Below are calculated Fermi velocity and density of states near the Fermi level for 9 crystals that contain tellurium. The method throughout is rSCAN, and the code is GPAW. Keep in mind that the geometries were taken from a PBEsol relaxation done beforehand. The mean atomic mass is not a calculated result. It follows directly from the formula.

| crystal | mean Fermi velocity (×10⁵ m/s) | DOS within 0.2 eV of the Fermi level (states/eV per atom) | mean atomic mass (u) |
|---|---|---|---|
| HgTe (rock salt) | 8.1 | 0.53 | 164 |
| ZnSnTe2 (R-3m) | 7.6 | 0.29 | 110 |
| LaTe (rock salt) | 7.0 | 0.64 | 133 |
| InCuTe2 (R-3m) | 6.3 | 0.59 | 108 |
| AlCuTe2 (R-3m) | 5.7 | 0.40 | 86 |
| Ni2TeSe (P-6m2) | 4.5 | 0.58 | 81 |
| CoTe (NiAs type) | 4.1 | 0.69 | 93 |
| InCuTeS (R3m) | 3.6 | 0.24 | 85 |
| Fe2TeSe (P-6m2) | 3.4 | 0.82 | 80 |

There is a rough trend in the table: a higher mean atomic mass mostly comes with a higher Fermi velocity. For LaTe and ZnSnTe2 the rule breaks down. The mean atomic mass is 133 u for LaTe and 110 u for ZnSnTe2, while the Fermi velocity is 7.0 ×10⁵ m/s for LaTe and 7.6 ×10⁵ m/s for ZnSnTe2, so the Fermi velocity of LaTe is lower. AlCuTe2 and InCuTeS have nearly the same mean atomic mass, 86 u and 85 u, but clearly different values of the Fermi velocity, 5.7 ×10⁵ m/s and 3.6 ×10⁵ m/s.